### Comparing outward shift of the neighbours, maximum shift of a host atom and maximum gap near the Fermi level across point defects in crystals that contain boron

Below are 12 point defects in crystals that contain boron. Their outward shift of the neighbours, maximum shift of a host atom and maximum gap near the Fermi level come from calculations with r2SCAN in VASP 6.6.1.

| crystal | crystal structure | defect | mean outward shift of neighbours (Å) | max. shift of a host atom (Å) | max. gap near the Fermi level (eV) |
|---|---|---|---|---|---|
| Al2BP3 | P3m1 | B vacancy, cell of 23 atoms | 0.31 | 0.8 | 0.550 |
| B6AsP5 | Cm | As-on-P antisite (site 5 of 5), cell of 36 atoms | 0.07 | 0.1 | 1.343 |
| B6P5N | Cm | P vacancy (site 3 of 3), cell of 35 atoms | 0.06 | 0.2 | 0.671 |
| GaBN2 | P3m1 | B-on-Ga antisite, cell of 36 atoms | −0.22 | 0.2 | 3.829 |
| B6P | R-3m | P-on-B antisite (next to 5 B and 1 P), cell of 28 atoms | 0.11 | 0.4 | 1.676 |
| InB4Sb4P | I-4 | Sb vacancy, cell of 29 atoms | 0.01 | 2.4 | 0.434 |
| B2PN | P-4m2 | P-on-N antisite, cell of 32 atoms | 0.25 | 0.3 | 0.810 |
| GaB5As6 | Pmm2 | B-on-As antisite (site 3 of 4), cell of 24 atoms | −0.23 | 0.3 | 0.499 |
| B2SbAs | R3m | B vacancy (next to 3 As and 1 Sb), cell of 31 atoms | 0.01 | 0.1 | 0.454 |
| B3BiO6 | C2 | B vacancy (4-fold site), cell of 29 atoms | 0.12 | 0.2 | 2.618 |
| Ga2B3N5 | Cm | N vacancy (site 5 of 5), cell of 29 atoms | 0.20 | 0.6 | 1.392 |
| AlBP2 | P3m1 | B-on-Al antisite (site 1 of 3), cell of 48 atoms | −0.25 | 0.4 | 0.817 |

We see no clear link between the outward shift of the neighbours and the maximum shift of a host atom here. Of all the crystals, the B vacancy in Al2BP3 has the largest outward shift of the neighbours (0.31 Å). The B-on-Al antisite in AlBP2 has the smallest outward shift of the neighbours (−0.25 Å).